Calculated with PBEsol in the unnamed plane-wave code, the gap between filled and empty levels, maximum shift of a host atom and outward shift of the neighbours of 15 point defects in crystals that contain scandium are collected in the table below.

\begin{tabular}{lrrrrr}
\hline
crystal & crystal structure & defect & gap between filled and empty levels (eV) & max. shift of a host atom (Å) & mean outward shift of neighbours (Å) \\
\hline
ScAlGa2O6 & R3 & Al-on-Sc antisite, cell of 40 atoms & 3.8 & 0.164 & -0.119 \\
Y2Sc4O9 & R3 & Sc-on-Y antisite (7-fold site), cell of 60 atoms & 3.6 & 0.144 & -0.102 \\
ScAl3O6 & R3 & O vacancy (site 1 of 2), cell of 39 atoms & 2.6 & 0.061 & -0.013 \\
Sc2AlInO6 & R3 & O vacancy (site 1 of 2), cell of 39 atoms & 1.9 & 0.307 & 0.030 \\
ScV2AgO7 & C2 & O vacancy (site 1 of 4), cell of 32 atoms & 1.8 & 1.350 & -0.014 \\
YScAlGaN4 & Pm & Y-on-Sc antisite, cell of 32 atoms & 1.7 & 0.135 & 0.122 \\
Sc3Zn2InO8 & Cm & O vacancy (site 5 of 8), cell of 27 atoms & 1.5 & 0.302 & -0.072 \\
Sc3In2N5 & Immm & Sc-on-In antisite, cell of 30 atoms & 1.1 & 0.065 & -0.051 \\
La2LuScO6 & Pm & O vacancy (site 1 of 6), cell of 29 atoms & 0.8 & 0.097 & 0.049 \\
Sc2SeO2 & I4/mmm & O vacancy, cell of 24 atoms & 0.1 & 0.096 & 0.017 \\
ScPdSb & half-Heusler & Pd-on-Sc antisite, cell of 24 atoms & 0.0 & 0.075 & 0.075 \\
ScZrTaO6 & P4\_2nm & Sc-on-Zr antisite, cell of 36 atoms & 0.0 & 0.060 & 0.012 \\
Sc5GaN6 & P-3m1 & N vacancy (site 3 of 3), cell of 47 atoms & 0.0 & 0.061 & 0.054 \\
Sc2GaInO6 & R3 & Sc vacancy (site 2 of 2), cell of 39 atoms & 0.0 & 0.373 & 0.198 \\
ScTlS2 & P6\_3/mmc & S vacancy, +1\% biaxial strain in the (0001) plane, cell of 31 atoms & 0.0 & 0.164 & 0.112 \\
\hline
\end{tabular}

At the top of the outward shift of the neighbours range sits the Sc vacancy in Sc2GaInO6 with 0.198 Å. At the bottom is the Al-on-Sc antisite in ScAlGa2O6 with -0.119 Å. By and large, outward shift of the neighbours decreases as gap between filled and empty levels increases across these crystals. One exception: the Y-on-Sc antisite in YScAlGaN4 has the larger gap between filled and empty levels (1.7 eV against 0.0 eV for the Sc-on-Zr antisite in ScZrTaO6), yet its outward shift of the neighbours (0.122 Å) is larger than that of the Sc-on-Zr antisite in ScZrTaO6 (0.012 Å). The same break in the pattern appears for the O vacancy in Sc2AlInO6 and the Sc-on-In antisite in Sc3In2N5. The O vacancy in Sc2AlInO6's gap between filled and empty levels is larger, at 1.9 eV against 1.1 eV, whereas the O vacancy in Sc2AlInO6's outward shift of the neighbours is larger, at 0.030 Å against -0.051 Å.